# Calculated electron affinity and ionisation energy of films with (11-20) faces

The values below are electron affinity and ionisation energy of 6 films with (11-20) faces, computed with BLYP as implemented in Quantum ESPRESSO. The crystal structures were relaxed beforehand with a different method, PBEsol.

| crystal | crystal structure | film | electron affinity (eV) | ionisation energy (eV) |
|---|---|---|---|---|
| ScAlO3(11-20) | R3c | 10.1 Å | 2.539 | 6.47 |
| Al4AsP3(11-20) | R3m | 9.8 Å | 4.264 | 5.34 |
| Pb3SeS2(11-20) | P-3m1 | 8.4 Å | 3.116 | 4.36 |
| KSn2AsBr2(11-20) | P-6m2 | 8.3 Å | 3.223 | 3.84 |
| CdS(11-20) | wurtzite | 8.3 Å | 4.038 | 5.88 |
| BeGeAsP(11-20) | R3m | 9.4 Å | 4.665 | 4.77 |

Across the table, knowing the ionisation energy of a crystal says little about its electron affinity. The largest electron affinity in the table belongs to BeGeAsP(11-20) (4.665 eV), the smallest to ScAlO3(11-20) (2.539 eV). For the 3 crystals that contain arsenic, the mean electron affinity comes to 4.051 eV. The remaining crystals average 3.231 eV.